### Surface energy and mean nearest-neighbour distance of films that contain silicon

The surface energy and mean nearest-neighbour distance given here for 17 films that contain silicon came from PET-OMAD-S calculations run in UPET 0.3.1.

```
crystal,crystal structure,film,surface energy (J/m²),mean nearest-neighbour distance (Å)
SnSiO4(110),I4_1/amd,11.6 Å,1.189,1.722
Si2SnN4(010),P2_1/m,4.6 Å,2.178,1.730
Co2NiSi6(100),Immm,3.8 Å,1.801,2.273
Si2Ge4Sn3C(100),Imm2,6.0 Å,0.884,2.288
NiPtSi2(100),Pmn2_1,7.0 Å,1.850,2.301
ZrCo2Si2(100),I4/mmm,5.6 Å,2.697,2.317
PtIrSi2(010),P2_1/m,5.3 Å,2.024,2.349
PdSi(010),Pnma,6.9 Å,1.519,2.386
Pt2SiGe(010),Pmc2_1,12.2 Å,1.863,2.407
PdPtSi(10-10),P-62m,22.2 Å,1.825,2.425
TiVSi4(010),Amm2,3.5 Å,2.167,2.439
TiPdSi2(100),Pmn2_1,5.9 Å,1.391,2.489
TiNbSi4(110),F222,8.3 Å,2.531,2.490
TiSi2(010),Fddd,10.2 Å,2.214,2.506
NbW2Si6(001),Fmmm,6.8 Å,2.278,2.574
TaSiAs(100),P4/nmm,5.2 Å,2.131,2.576
BaSrSi4(100),I-4m2,4.5 Å,0.732,2.607
```

Across these crystals, the mean nearest-neighbour distance and the surface energy varied without any clear relation to each other. The highest surface energy in the table belonged to ZrCo2Si2(100) (2.697 J/m²), the lowest to BaSrSi4(100) (0.732 J/m²).